Net spin moment per atom and work function of films that contain vanadium

For 13 films that contain vanadium, the net spin moment per atom and work function were calculated with PBEsol, using SIESTA 5.4.2. The results are gathered in the table below. These calculations start from structures that had been relaxed with PBE, not with the method used for the values themselves.

| crystal | crystal structure | film | net moment per atom (μB) | work function (eV) |
|---|---|---|---|---|
| VCrBC(110) | – | 8 Å, Cr at the surface | 0.005 | 4.85 |
| VFeCoSi(110) | F-43m | 4.0 Å | 0.051 | 4.47 |
| Zr2VN3(10-10) | – | 8 Å, V at the surface | 0.160 | 3.15 |
| TiVO4(010) | Cmmm | 13.2 Å | 0.167 | 5.36 |
| VSi2(0001) | P6_422 | 8.5 Å | 0.218 | 4.07 |
| VPt3(111) | Cu3Au type | 11.3 Å | 0.243 | 5.33 |
| TiV3O8(010) | Immm | 9.7 Å | 0.250 | 5.66 |
| NbVO4(100) | I-4m2 | 5.8 Å | 0.264 | 3.93 |
| VO2(100) | C2/m | 17.2 Å | 0.333 | 4.59 |
| Ta3V2W5(100) | – | 8 Å, V at the surface | 0.367 | 3.15 |
| V4GaS8(001) | F-43m | 9.8 Å | 0.384 | 5.08 |
| VAu4(110) | I4/m | 13.8 Å | 0.495 | 4.91 |
| VNi2(010) | Immm | 3.6 Å | 0.624 | 4.24 |

Knowing the net spin moment per atom of a crystal here tells us little about its work function.